Results for crystals with the half-Heusler structure: band gap, volume per atom, density and maximum zone-centre phonon frequency without LO shift

The table lists the band gap, volume per atom, density and maximum zone-centre phonon frequency without LO shift of 9 crystals with the half-Heusler structure, calculated with HSE06 in VASP 6.6.1.

| crystal | band gap (eV) | volume per atom (Å³) | density (g/cm³) | max. phonon at Γ, no LO shift (cm⁻¹) |
|---|---|---|---|---|
| MgAuSb | 0.00 | 22.5 | 8.43 | 191.88 |
| HfPdSn | 0.61 | 20.9 | 10.71 | 193.23 |
| TiPdSn | 0.76 | 19.3 | 7.82 | 223.33 |
| NbRuBi | 1.12 | 20.2 | 11.07 | 218.02 |
| TaIrSi | 1.49 | 17.1 | 12.98 | 298.65 |
| TaIrSn | 1.63 | 19.6 | 13.88 | 202.34 |
| TaIrGe | 1.65 | 17.7 | 13.92 | 215.30 |
| TiIrSb | 1.74 | 19.0 | 10.56 | 237.35 |
| ZrIrSb | 2.14 | 20.9 | 10.76 | 208.18 |

The volume per atom and the maximum zone-centre phonon frequency without LO shift largely run in opposite directions: the higher the maximum zone-centre phonon frequency without LO shift, the smaller the volume per atom in most cases. One deviation is found for TiPdSn and TaIrGe. The maximum zone-centre phonon frequency without LO shift is 223.33 cm⁻¹ for TiPdSn and 215.30 cm⁻¹ for TaIrGe, while the volume per atom is 19.3 Å³ and 17.7 Å³, so the volume per atom of TiPdSn is larger despite its higher maximum zone-centre phonon frequency without LO shift. The series TaIrSi 298.65 cm⁻¹, TaIrGe 215.30 cm⁻¹, TaIrSn 202.34 cm⁻¹ differs only in one element, taken from successive periods of the same group. The maximum zone-centre phonon frequency without LO shift becomes smaller at every step. Of all entries, TaIrSi has the highest maximum zone-centre phonon frequency without LO shift, at 298.65 cm⁻¹, and MgAuSb the lowest, at 191.88 cm⁻¹.